# Longitudinal speed of sound and volume per atom of crystals of space group Immm

The table lists the longitudinal speed of sound and volume per atom of 9 crystals of space group Immm, calculated with PET-OMAD-S in UPET. Unlike the other columns, the mean atomic mass was obtained from the formula alone.

| crystal | longitudinal speed of sound (km/s) | mean atomic mass (u) | volume per atom (Å³) |
|---|---|---|---|
| Ca2CuO3 | 6.9 | 31.95 | 12.223 |
| SiGe3O8 | 8.6 | 31.16 | 9.016 |
| YGa2N3 | 6.7 | 45.06 | 11.182 |
| NbW2C3 | 6.4 | 82.77 | 10.521 |
| CdPb2TeSe2 | 3.1 | 135.39 | 27.747 |
| TaPd2 | 4.7 | 131.26 | 15.283 |
| Sc3In2N5 | 7.4 | 43.45 | 11.713 |
| LaY2Se3 | 4.1 | 92.27 | 24.383 |
| WGe3O8 | 7.0 | 44.14 | 10.119 |

The highest longitudinal speed of sound was found for SiGe3O8, at 8.6 km/s. The lowest longitudinal speed of sound belonged to CdPb2TeSe2, at 3.1 km/s. A higher mean atomic mass generally went together with a lower longitudinal speed of sound. TaPd2 was an exception when compared with LaY2Se3. Its mean atomic mass was higher, 131.26 u against 92.27 u, and yet its longitudinal speed of sound was higher, 4.7 km/s against 4.1 km/s.